We consider 15 crystals that contain bismuth. For each of them, density and mean nearest-neighbour distance were calculated with PBEsol, using GPAW.

```
crystal	structure	density (g/cm³)	mean nearest-neighbour distance (Å)
Ga2BiSb	P-4m2	6.482	2.69
Cd2Ge2Bi2AsP	C2	6.584	2.53
Ga3Bi2As	P3m1	6.774	2.60
Cd6BiAs3	R-3m	7.128	2.75
K2Pb3Bi	R-3m	7.314	3.48
MnFeRuBiO6	R3	7.595	1.97
BiTe3	R3m	7.860	3.15
In2Bi	P6_3/mmc	8.802	3.17
HgPbBi2	P3m1	8.884	2.93
CaMn2CdBi4	Pmm2	8.958	2.97
FeRuBi2O6	C2/m	9.138	2.01
FePb2BiO6	P4/mmm	9.472	2.11
AlTlBi2	P4/mmm	9.792	3.34
Nb6BiSb	Pm-3	10.096	2.69
LuPtBi	P4_2/mmc	12.991	2.89
```

The highest density in the table belongs to LuPtBi, at 12.991 g/cm³. The lowest belongs to Ga2BiSb, at 6.482 g/cm³. We look for a trend between the mean nearest-neighbour distance and the density. This table shows none. For HgPbBi2 and LuPtBi, the mean nearest-neighbour distance is almost the same, at 2.93 Å and 2.89 Å. The density is clearly different. It is 8.884 g/cm³ for HgPbBi2 and 12.991 g/cm³ for LuPtBi. Of the crystals in the table, 3 contain arsenic. Their average density is 6.829 g/cm³. For the remaining crystals the average is 8.949 g/cm³.